# The transverse speed of sound and elastic constant C44 of crystals that contain potassium compared

For this exercise we take 12 crystals that contain potassium and tabulate their transverse speed of sound and elastic constant C44, values that were calculated with r2SCAN using the unnamed plane-wave code. Note that the column for the mean atomic mass comes from the formula alone and not from the calculations.

| crystal | structure | transverse speed of sound (km/s) | mean atomic mass (u) | C44 (GPa) |
|---|---|---|---|---|
| K4CdAs2 | R-3m | 1.744 | 60 | 4.78 |
| KMgBi | P4/nmm | 1.794 | 91 | 10.58 |
| K4CdP2 | R-3m | 1.998 | 47 | 5.57 |
| K3NaTe2O8 | P-3m1 | 2.087 | 37 | 9.68 |
| Rb2KNb3O9 | P3m1 | 2.462 | 42 | 26.51 |
| KBiO2 | R-3m | 2.469 | 70 | 34.97 |
| K3NaS2O8 | P-3m1 | 2.932 | 24 | 19.60 |
| KZnF3 | cubic perovskite | 3.139 | 32 | 36.85 |
| KNiF3 | cubic perovskite | 3.390 | 31 | 38.30 |
| K2TaBiO6 | Fm-3m | 3.954 | 56 | 86.45 |
| KLaZr2O6 | Fm-3m | 4.180 | 46 | 73.91 |
| KLaTi2O6 | Fm-3m | 4.770 | 37 | 115.60 |

There is a general tendency for the transverse speed of sound to be higher in crystals whose elastic constant C44 is higher, even if not every pair follows it. KMgBi and K4CdP2 go against this tendency. KMgBi has the higher elastic constant C44 (10.58 GPa against 5.57 GPa), yet its transverse speed of sound is lower: 1.794 km/s against 1.998 km/s.

The elastic constant C44 ranges from 4.78 GPa for K4CdAs2 up to 115.60 GPa for KLaTi2O6. Taking the 7 crystals that contain oxygen as one group, we find a mean elastic constant C44 of 52.39 GPa, and for all other crystals 19.22 GPa.